**Point defects in crystals that contain selenium and their change in volume per atom, maximum gap near the Fermi level and distance to the site's neighbours**

The table holds 6 point defects in crystals that contain selenium. It lists their change in volume per atom, maximum gap near the Fermi level and distance to the site's neighbours. VASP was used to compute these with PBE+D3(BJ).

```
crystal    crystal structure                                            defect  change in volume (%)  max. gap near the Fermi level (eV)  mean distance to neighbours (Å)
Sn3SeS5                 P3m1                         I-doped, cell of 36 atoms                  1.90                                0.84                            3.027
MoSeS                     Pm                         I-doped, cell of 24 atoms                  1.62                                0.50                            2.760
MoSe2               P6_3/mmc                         I-doped, cell of 24 atoms                  1.39                                0.48                            2.753
Se                    P3_221                                          1.85% Te                  0.89                                0.41                            2.628
Mo2TeSe3              Pmn2_1                        Nb-doped, cell of 24 atoms                  0.50                                0.48                            2.661
GaIn3Se3S               P3m1  8.33% Sn, −2% biaxial strain in the (0001) plane                  0.05                                0.42                            2.621
```

Of all crystals here, I-doped Sn3SeS5 has the largest distance to the site's neighbours. Its value is 3.027 Å. The smallest distance to the site's neighbours is that of GaIn3Se3S with 8.33% Sn, at 2.621 Å. The distance to the site's neighbours mostly grows with the change in volume per atom. A few crystals may break this pattern. An exception: Se with 1.85% Te has a change in volume per atom of 0.89 %, above the 0.50 % of Nb-doped Mo2TeSe3. Its distance to the site's neighbours, 2.628 Å, is smaller than the 2.661 Å of Nb-doped Mo2TeSe3.